The table below lists the Poisson's ratio, Young's modulus, transverse speed of sound and formation energy of 14 crystals that contain nickel, calculated with MACE-MPA-0 in MACE.

| crystal | Poisson's ratio | Young's modulus (GPa) | transverse speed of sound (km/s) | formation energy (eV/atom) |
|---|---|---|---|---|
| NiIrSn4 (P4/mmm) | 0.359 | 74.79 | 1.709 | −0.2321 |
| Ni2GeP (P-6m2) | 0.352 | 116.52 | 2.513 | −0.3369 |
| AlNiCu (P3m1) | 0.335 | 129.27 | 2.699 | −0.1551 |
| Al4CoNi3Si4 (P2_1/m) | 0.334 | 133.26 | 3.343 | −0.4547 |
| CoNi2IrGe4 (Pm) | 0.314 | 155.42 | 2.479 | −0.2939 |
| Al3CoNiCu (P3m1) | 0.326 | 171.28 | 3.289 | −0.4871 |
| NiCu2Pt (C2/m) | 0.332 | 177.66 | 2.320 | −0.0908 |
| CoNi5Pd2Si8 (Pm) | 0.310 | 182.51 | 3.282 | −0.5073 |
| Co3NiCu4 (C2) | 0.303 | 191.51 | 2.876 | 0.1200 |
| Fe2Ni5 (C2/m) | 0.304 | 219.89 | 3.139 | −0.0400 |
| MnCoNi6 (C2/m) | 0.285 | 242.90 | 3.309 | −0.0374 |
| TiFeNi3Pt3 (P-4m2) | 0.307 | 256.29 | 2.710 | −0.4619 |
| Fe3Ni8Ru (C2/m) | 0.290 | 263.07 | 3.386 | −0.0275 |
| Fe2CoNi9 (Cmmm) | 0.289 | 270.71 | 3.471 | −0.0540 |

- The transverse speed of sound ranges from 1.709 km/s for NiIrSn4 to 3.471 km/s for Fe2CoNi9.
- Crystals with a higher Poisson's ratio tend to have a lower transverse speed of sound, although the relation is not strict.
- The tendency does not hold for Al4CoNi3Si4 and Co3NiCu4. The Poisson's ratio is 0.334 for Al4CoNi3Si4 and 0.303 for Co3NiCu4, but the transverse speed of sound of Al4CoNi3Si4, 3.343 km/s, is higher than the 2.876 km/s of Co3NiCu4.
- A mean transverse speed of sound of 3.150 km/s is found for the 7 crystals that contain cobalt, compared with 2.639 km/s for the rest of the table.